**Comparing distance to the site's neighbours and change in volume per atom in point defects in crystals that contain tungsten**

Here we look at 13 point defects in crystals that contain tungsten. For each one, the table gives the distance to the site's neighbours and change in volume per atom, calculated with SevenNet-0 using SevenNet 0.13.0.

| crystal | crystal structure | defect | mean distance to neighbours (Å) | change in volume (%) |
|---|---|---|---|---|
| W7Mo | P-4m2 | 14.3% Mn | 2.8087 | -3.63 |
| NbCuWMo | F-43m | Fe-doped, cell of 32 atoms | 2.6975 | 0.04 |
| ReW6 | C2/m | Mn-doped, cell of 28 atoms | 2.6677 | -0.71 |
| WP | I4_1md | Se-doped, cell of 36 atoms | 2.6625 | 2.52 |
| WSiGe | Amm2 | 25% Mn | 2.6434 | -2.34 |
| ZrWMo2Si4 | Pmm2 | Ta-doped, cell of 32 atoms | 2.6223 | 0.47 |
| TaCo6W | P-6m2 | 5.56% Ni, +0.75% biaxial strain in the (0001) plane | 2.5508 | 0.03 |
| NbWCN | Pmm2 | 12.5% Bi | 2.4477 | 3.28 |
| CaWO4 | I4_1/a | Lu-doped, cell of 24 atoms | 2.3523 | -5.66 |
| TaWN2 | Pmm2 | Ti-doped, cell of 32 atoms | 2.1998 | -0.79 |
| IrWO4 | Cmmm | Mo-doped, cell of 24 atoms | 2.0854 | 0.18 |
| WO3 | P4/nmm | 12.5% Bi | 2.0496 | 2.72 |
| WN | wurtzite | Ga-doped, cell of 36 atoms | 1.9743 | -0.37 |

The distance to the site's neighbours spans a range from 1.9743 Å for Ga-doped WN up to 2.8087 Å for W7Mo with 14.3% Mn. These are the smallest and largest values in the table. The distance to the site's neighbours and the change in volume per atom show no clear connection in these results. We can split the table into two groups. The 3 crystals that contain oxygen have an average distance to the site's neighbours of 2.1624 Å, and the other crystals average 2.5275 Å.